Calculated surface energy, work function and mean nearest-neighbour distance of films that contain silver

Using GPAW with LDA, I obtained the surface energy, work function and mean nearest-neighbour distance of 10 films that contain silver, listed in the table below.

| crystal | crystal structure | film | surface energy (J/m²) | work function (eV) | mean nearest-neighbour distance (Å) |
|---|---|---|---|---|---|
| Li2AgSn(110) | Heusler | 4.5 Å | 0.626 | 3.6 | 2.7576 |
| Li2AgPd(110) | Heusler | 8.4 Å | 0.994 | 3.9 | 2.5610 |
| SrAg2Sn2(100) | I4/mmm | 9.2 Å | 0.893 | 4.2 | 2.8260 |
| Ti2Ag(001) | I4/mmm | 17.8 Å | 3.038 | 4.3 | 2.7840 |
| Ag3Ge(11-20) | P-6m2 | 7.2 Å | 1.112 | 4.6 | 2.7174 |
| Al2CuAg(110) | P4mm | 6.0 Å | 1.277 | 4.6 | 2.5951 |
| AgAu2Sn(11-20) | P-6m2 | 8.3 Å | 0.681 | 4.6 | 2.7382 |
| CrAgTeSe(11-20) | R3m | 5.6 Å | 0.609 | 5.1 | 2.5098 |
| BeGaAgS3(100) | P-1 | 4.9 Å | 0.720 | 5.4 | 2.1768 |
| CuAgF4(001) | P2_1/c | 8.0 Å | 0.301 | 6.9 | 1.8707 |

The mean nearest-neighbour distance and the work function mostly move in opposite directions in this table: a larger mean nearest-neighbour distance usually goes with a smaller work function. The tendency does not hold for AgAu2Sn(11-20) and Li2AgPd(110). The mean nearest-neighbour distance of AgAu2Sn(11-20) is larger (2.7382 Å, against 2.5610 Å for Li2AgPd(110)). Its work function is larger (4.6 eV, against 3.9 eV). Likewise, SrAg2Sn2(100) does not follow the trend when compared with Li2AgSn(110). With a mean nearest-neighbour distance of 2.8260 Å, SrAg2Sn2(100) exceeds the 2.7576 Å of Li2AgSn(110), while its work function (4.2 eV) is larger than the 3.6 eV found for Li2AgSn(110). The work function ranges from 3.6 eV for Li2AgSn(110) to 6.9 eV for CuAgF4(001).